The table below lists the band gap and electron affinity of 8 films with (10-10) faces, calculated with PBEsol in GPAW 26.7.0.

\begin{tabular}{lrrrr}
\hline
crystal & crystal structure & film & band gap (eV) & electron affinity (eV) \\
\hline
Al6SbAs5(10-10) & P31m & 6.1 Å & 0.7 & 4.55 \\
Si(10-10) & P6\_3/mmc & 9.9 Å, H-capped & 0.7 & 3.82 \\
BaCa2F6(10-10) & P-3m1 & 7.0 Å & 5.9 & 1.37 \\
AgCl(10-10) & wurtzite & 10.9 Å & 1.5 & 4.91 \\
GaAs(10-10) & wurtzite & 13.8 Å & 0.8 & 4.08 \\
LiSbTe2(10-10) & P-3m1 & 11.1 Å & 0.7 & 4.24 \\
SiO2(10-10) & P3\_221 & 11.4 Å & 2.6 & 4.80 \\
Zn3SeS2(10-10) & – & 10 Å, Se at the surface & 1.8 & 3.68 \\
\hline
\end{tabular}

In this table, the band gap and the electron affinity are not related in any clear way.